Gap between filled and empty levels, distance to the site's neighbours and change in volume per atom for a set of molybdenum-doped crystals

Below are calculated values of gap between filled and empty levels, distance to the site's neighbours and change in volume per atom for 10 molybdenum-doped crystals. The calculations used PBEsol in the unnamed plane-wave code.

| crystal | crystal structure | defect | gap between filled and empty levels (eV) | mean distance to neighbours (Å) | change in volume (%) |
|---|---|---|---|---|---|
| ZnWO4 | P2/c | Mo-doped, cell of 24 atoms | 2.57 | 1.94 | -0.2 |
| Si2N2O | Cmc2_1 | Mo-doped, cell of 60 atoms | 0.97 | 1.93 | 1.5 |
| LaYTa2O8 | C2 | Mo-doped, cell of 48 atoms | 0.34 | 1.87 | -0.1 |
| ZnS | zinc blende | Mo-doped, cell of 32 atoms | 0.32 | 2.31 | 0.4 |
| Na3VO4 | I-42m | Mo-doped, +2.4% biaxial strain in the (001) plane, cell of 32 atoms | 0.32 | 1.82 | -0.1 |
| MgTe | wurtzite | Mo-doped, cell of 48 atoms | 0.25 | 2.75 | -0.4 |
| Y3TaO7 | Cmcm | Mo-doped, cell of 44 atoms | 0.21 | 1.96 | -0.4 |
| NbGaO4 | P2/c | Mo-doped, cell of 48 atoms | 0.08 | 1.97 | -0.1 |
| ScTaO4 | P2/c | Mo-doped, cell of 24 atoms | 0.02 | 1.98 | -0.6 |
| InCuSe2 | I-42d | Mo-doped, cell of 32 atoms | 0.00 | 2.43 | -1.2 |

The gap between filled and empty levels is largest for Mo-doped ZnWO4, with 2.57 eV. It is smallest for Mo-doped InCuSe2, with 0.00 eV. Crystals with a larger change in volume per atom mostly have a larger gap between filled and empty levels as well. The tendency has exceptions. Compare Mo-doped ZnS with Mo-doped ZnWO4. The change in volume per atom of Mo-doped ZnS is larger, at 0.4 % versus -0.2 %. Its gap between filled and empty levels, at 0.32 eV versus 2.57 eV, is smaller all the same.